Computed change in volume per atom, distance to the site's neighbours and gap between filled and empty levels in point defects in crystals that contain zinc

The table lists the change in volume per atom, distance to the site's neighbours and gap between filled and empty levels of 8 point defects in crystals that contain zinc, calculated with PBE in VASP 6.6.1.

```
crystal     crystal structure                      defect  change in volume (%)  mean distance to neighbours (Å)  gap between filled and empty levels (eV)
MgZn3Cd2O6                 R3  Sb-doped, cell of 24 atoms                 1.335                             2.14                                      0.00
ZnS                    P6_3mc                      25% Al                 2.317                             2.35                                      0.00
ZnCdO2                    R3m                     7.14% P                 3.550                             2.40                                      0.00
Zn4CdTeS4                 R3m  Al-doped, cell of 30 atoms                 1.192                             2.42                                      0.00
ZnCdW2O8                   P2                     6.25% N                 1.343                             2.20                                      0.76
MgZnCdS3                 P3m1  Hg-doped, cell of 36 atoms                 0.172                             2.56                                      1.43
ZnSiH6                   Imma   F-doped, cell of 32 atoms                 1.262                             1.72                                      1.54
ScZnInO4                 Imma  Ga-doped, cell of 28 atoms                -1.393                             2.07                                      2.06
```

Of the crystals listed, 5 contain cadmium. Their mean gap between filled and empty levels is 0.44 eV, while that of the others is 1.20 eV. The gap between filled and empty levels and the change in volume per atom broadly move in opposite directions: where the gap between filled and empty levels is larger, the change in volume per atom is mostly smaller. The trend does not hold everywhere. Compared with Al-doped Zn4CdTeS4, ZnCdW2O8 with 6.25% N has a larger gap between filled and empty levels (0.76 eV against 0.00 eV), but its change in volume per atom is larger (1.343 % against 1.192 %).